# The band gap and mean nearest-neighbour distance of crystals that contain tin from calculation

Using VASP 6.6.1, I obtained the band gap and mean nearest-neighbour distance of 9 crystals that contain tin at the r2SCAN+rVV10 level. These calculated values are listed in the table. I obtained the mean atomic mass from the chemical formula alone, not from the calculations.

<table>
<tr><th>crystal</th><th>band gap (eV)</th><th>mean atomic mass (u)</th><th>mean nearest-neighbour distance (Å)</th></tr>
<tr><td>SnO (wurtzite)</td><td>1.1</td><td>67</td><td>2.17</td></tr>
<tr><td>SnPbO2 (Pmma)</td><td>0.6</td><td>89</td><td>2.23</td></tr>
<tr><td>Si3Ge4Sn (R3m)</td><td>0.2</td><td>62</td><td>2.42</td></tr>
<tr><td>Si3Sn (P-4m2)</td><td>0.3</td><td>51</td><td>2.43</td></tr>
<tr><td>NbSnS4 (P-6m2)</td><td>0.0</td><td>57</td><td>2.54</td></tr>
<tr><td>GeSn3Se4 (Pm)</td><td>0.8</td><td>93</td><td>2.68</td></tr>
<tr><td>CuSn (P6/mmm)</td><td>0.0</td><td>91</td><td>2.70</td></tr>
<tr><td>HgSnBi2 (R3m)</td><td>0.0</td><td>184</td><td>2.89</td></tr>
<tr><td>Sn3PbSe4 (Pm-3m)</td><td>0.0</td><td>110</td><td>3.01</td></tr>
</table>

The crystals GeSn3Se4 and CuSn have nearly the same mean nearest-neighbour distance, 2.68 Å and 2.70 Å, yet their band gaps differ clearly, 0.8 eV against 0.0 eV. As a rule, though not without exception, a crystal with a larger mean nearest-neighbour distance has a smaller band gap here. I find a departure from this tendency in GeSn3Se4 and Si3Ge4Sn. The mean nearest-neighbour distance is 2.68 Å for GeSn3Se4 and 2.42 Å for Si3Ge4Sn, so it is larger for GeSn3Se4, yet the band gap of GeSn3Se4, 0.8 eV, is larger than the 0.2 eV of Si3Ge4Sn.